Change in volume per atom and distance to the site's neighbours for point defects in crystals that contain platinum

Using PET-OMat-S as implemented in UPET 0.3.1, the change in volume per atom and distance to the site's neighbours were calculated for 8 point defects in crystals that contain platinum. The results are shown below.

| crystal | crystal structure | defect | change in volume (%) | mean distance to neighbours (Å) |
|---|---|---|---|---|
| PtSe | P4_2/mmc | Sb-doped, cell of 32 atoms | 1.33 | 2.546 |
| Ag3Pt | Cu3Au type | Ni-doped, cell of 32 atoms | -0.67 | 2.850 |
| PtSi | Pnma | In-doped, cell of 32 atoms | 2.35 | 2.804 |
| Pt | fcc | Au-doped, cell of 27 atoms | 0.39 | 2.821 |
| Pt3IrSi4 | Pm | 16.7% Ag | 1.32 | 2.708 |
| CoPt | P4/mmm | 6.25% Ir | -0.27 | 2.647 |
| NiPd2PtSi4 | Pm | 25% Au | 1.98 | 2.743 |
| Al4CuPt | I422 | Pb-doped, cell of 24 atoms | 3.04 | 3.161 |

In this table, the change in volume per atom and the distance to the site's neighbours show no clear relation.